### Calculated volume per atom and effective hole mass of crystals of space group P3m1

The table below holds 19 crystals of space group P3m1. Its columns give the volume per atom and effective hole mass. The values come from calculations with PBEsol in SIESTA. The mean atomic mass follows from the formula, not from the calculations.

```
crystal	volume per atom (Å³)	hole mass (mₑ)	mean atomic mass (u)
SiC5	7.309	0.52	15
InAlN2	13.036	0.40	42
MgZnCdS3	22.471	0.47	50
MgZnCdTe3	32.301	0.24	97
AlBSbAs	20.773	0.25	59
MgZn2SeS2	21.358	0.36	50
InB2N3	8.798	0.50	30
SiC	10.487	0.57	20
MgZn5O6	11.813	0.64	37
Si3GeO8	18.347	1.62	24
GaB2PN2	9.801	0.38	25
Zn3HgSe2S2	22.188	0.27	77
Zn6TeSe4S	23.305	0.26	72
Mg3Zn2CdSe6	25.704	0.44	66
ZrSi3C4	11.785	0.43	28
MgZnCdSe3	25.991	0.30	73
MgCdSeS	25.888	0.43	62
GaAlP2	20.613	0.31	40
Al2GaAs3	23.148	0.17	58
```

Look at the mean atomic mass and the effective hole mass side by side. Where the mean atomic mass is higher, the effective hole mass is mostly smaller. Mg3Zn2CdSe6 and GaAlP2 do not fit the tendency. Mg3Zn2CdSe6 has a higher mean atomic mass (66 u, against 40 u for GaAlP2). Its effective hole mass is larger all the same (0.44 mₑ, against 0.31 mₑ). The series MgZnCdS3 0.47 mₑ, MgZnCdSe3 0.30 mₑ, MgZnCdTe3 0.24 mₑ replaces one element by the next one down its group. The effective hole mass goes down every time.